Calculated maximum zone-centre phonon frequency without LO shift and density for crystals that contain oxygen

So what we're looking at is maximum zone-centre phonon frequency without LO shift and density for 6 crystals that contain oxygen, all calculated with r2SCAN in the unnamed plane-wave code.

```
crystal	structure	max. phonon at Γ, no LO shift (cm⁻¹)	density (g/cm³)
BaTi2PbO6	Pmm2	688	6.86
Ti2AlCuO6	R3	727	4.79
YAlO3	R-3c	780	5.39
Ca2ZnWO6	I4/m	860	6.03
CaSeO4	I4_1/a	865	4.09
Li2CO3	C2/m	1483	2.30
```

A crystal with a higher density here usually has a lower maximum zone-centre phonon frequency without LO shift, though it isn't a strict rule. If you compare Ca2ZnWO6 with Ti2AlCuO6, it goes against the trend. Ca2ZnWO6 has the higher density (6.03 g/cm³ against 4.79 g/cm³), and still its maximum zone-centre phonon frequency without LO shift (860 cm⁻¹) is higher than that of Ti2AlCuO6 (727 cm⁻¹). The density spans from 2.30 g/cm³ for Li2CO3 up to 6.86 g/cm³ for BaTi2PbO6. It is worth keeping in mind that some of these crystals exist only on paper. The calculations say nothing about whether each one can actually be made.